The table lists band gap, effective electron mass and effective hole mass for 14 crystals that contain magnesium. All values are calculated with LDA in SIESTA. Structures were relaxed beforehand with r2SCAN.

```
crystal        structure  band gap (eV)  electron mass (mₑ)  hole mass (mₑ)
Mg2PbS3O12        P6_3/m          4.149                 1.6           2.401
Mg2SnF6            P-62m          3.925                 0.6           2.931
Mg6ZnO7           I4/mmm          3.011                 0.4           0.821
Mg2AsN3           Cmc2_1          2.712                 0.3           1.259
MgHCl           P6_3/mmc          2.650                 0.4           0.747
Mg2Zn2SeS3          P3m1          1.881                 0.2           0.416
Mg2Zn3O5            Imm2          1.573                 0.2           1.198
Mg6CdO7           I4/mmm          1.450                 0.4           0.615
MgCdSi2P4            I-4          1.386                 0.4           0.341
MgCdSi2As2P2          C2          1.357                 0.4           0.268
Mg2TaN3             C2/m          1.085                 0.4           0.501
MgZnCd3Te5           R3m          0.765                 0.1           0.176
Mg3Cd3Te4S2           Pm          0.721                 0.1           0.315
Mg2Ag4GeSnSe8         C2          0.319                 0.1           0.158
```

Where band gap is larger, effective hole mass is mostly larger as well. An exception is MgHCl: its band gap is larger than that of Mg2Zn3O5 (2.650 eV against 1.573 eV), yet its effective hole mass is smaller (0.747 mₑ against 1.198 mₑ).